# Computed mean nearest-neighbour distance, minimum direct gap, density and maximum zone-centre phonon frequency without LO shift for crystals that contain titanium

Here are 6 crystals that contain titanium, each with its mean nearest-neighbour distance, minimum direct gap, density and maximum zone-centre phonon frequency without LO shift as calculated using PBEsol in CP2K.

| crystal | structure | mean nearest-neighbour distance (Å) | minimum direct gap (eV) | density (g/cm³) | max. phonon at Γ, no LO shift (cm⁻¹) |
|---|---|---|---|---|---|
| TiCoBi | half-Heusler | 2.60 | 1.645 | 9.696 | 234.7 |
| TiPdGe | half-Heusler | 2.56 | 1.543 | 7.285 | 248.1 |
| TiCoAs | half-Heusler | 2.41 | 2.093 | 7.028 | 293.1 |
| TiGe2SnO6 | Fm-3m | 2.11 | 1.786 | 5.471 | 846.6 |
| TiO2 | rutile | 1.95 | 1.801 | 4.248 | 788.0 |
| Ti2SnO6 | C222 | 1.82 | 3.433 | 2.723 | 956.5 |

No crystal in the table has a minimum direct gap above that of Ti2SnO6, which comes to 3.433 eV, and none falls below that of TiPdGe, at 1.543 eV. Where the minimum direct gap is larger, the density is usually lower. The trend is not without exceptions. The minimum direct gap of TiCoBi is larger than that of TiPdGe, 1.645 eV compared with 1.543 eV, but the density of TiCoBi is higher: 9.696 g/cm³ against 7.285 g/cm³.